## Results for crystals that contain calcium: volume per atom, band gap and effective hole mass

The table below lists the volume per atom, band gap and effective hole mass of 12 crystals that contain calcium, all of which I calculated with HSE06 in VASP 6.6.1.

```
crystal             structure  volume per atom (Å³)  band gap (eV)  hole mass (mₑ)
CaMg2AsP                 P3m1                  22.4          2.017           0.323
CaO                 rock salt                  13.9          5.317           0.837
Sr2CaSe3                P-3m1                  29.3          3.053           0.424
Ca6SiGeO2               Fm-3m                  21.0          0.494           0.097
CaF2                 fluorite                  13.7          9.314           1.976
CaSe                CsCl type                  24.1          1.573           0.318
Ca2HfO4                I4/mmm                  14.1          5.113           1.329
CaSiO3       cubic perovskite                   9.1          5.830           0.858
Ca2Mg4Se3S3              P2/m                  20.7          3.560           0.447
Ca2SiSnP4                 I-4                  24.1          2.138           0.440
CaInAsO                P6_3mc                  21.4          1.587           0.238
CaHfN2                 P4/nmm                  15.6          2.863           0.615
```

I found the largest volume per atom for Sr2CaSe3, at 29.3 Å³, while the smallest belongs to CaSiO3, at 9.1 Å³. The effective hole mass and the volume per atom mostly move in opposite directions: when the effective hole mass is larger, the volume per atom is usually smaller. I noticed at least one case that does not fit. With 0.424 mₑ, the effective hole mass of Sr2CaSe3 is larger than the 0.097 mₑ of Ca6SiGeO2, but the volume per atom of Sr2CaSe3 is larger, at 29.3 Å³ against 21.0 Å³. Averaged over the 3 crystals that contain selenium, the volume per atom is 24.7 Å³. For the remaining crystals the average is 17.3 Å³.